Table of density of states near the Fermi level and formation energy for crystals that contain tellurium

This entry covers 14 crystals that contain tellurium. Their density of states near the Fermi level and formation energy were calculated with PBE, using GPAW. Unlike the other columns, the mean atomic mass follows directly from the formula.

| crystal | structure | mean atomic mass (u) | DOS within 0.2 eV of the Fermi level (states/eV per atom) | formation energy (eV/atom) |
|---|---|---|---|---|
| In4TeSeO4 | C2/m | 73.0 | 0.236 | -1.0370 |
| YTe | zinc blende | 108.3 | 0.701 | -0.9041 |
| BaCuSnTe4 | I-4 | 118.6 | 0.596 | -0.5003 |
| Cd2SnTe2Se | Imm2 | 113.0 | 0.259 | -0.3345 |
| PdTeSe | P3m1 | 104.3 | 0.446 | -0.3093 |
| Cr2Te3 | R-3 | 97.4 | 0.284 | -0.2122 |
| Pd2Pt2Te2SeS | P3m1 | 121.2 | 0.510 | -0.1953 |
| InSbTe3 | Immm | 123.9 | 0.399 | -0.1321 |
| Zn4SnTe4Se | P4mm | 97.0 | 0.333 | -0.0265 |
| CrGeTe2 | Pnnm | 95.0 | 0.261 | -0.0001 |
| In2TeN | R-3m | 92.8 | 0.388 | 0.3218 |
| Cu3TeC | Amm2 | 66.0 | 0.521 | 0.6105 |
| Au6TeC | P-6m2 | 165.2 | 0.396 | 0.7502 |
| W4BTe | I-4m2 | 145.6 | 1.066 | 1.2112 |

W4BTe has the highest formation energy in the table, at 1.2112 eV/atom. In4TeSeO4 has the lowest, at -1.0370 eV/atom. Knowing the density of states near the Fermi level of a crystal in this table says little about its formation energy.

The calculations say nothing about whether these crystals can be made. Some have only been computed.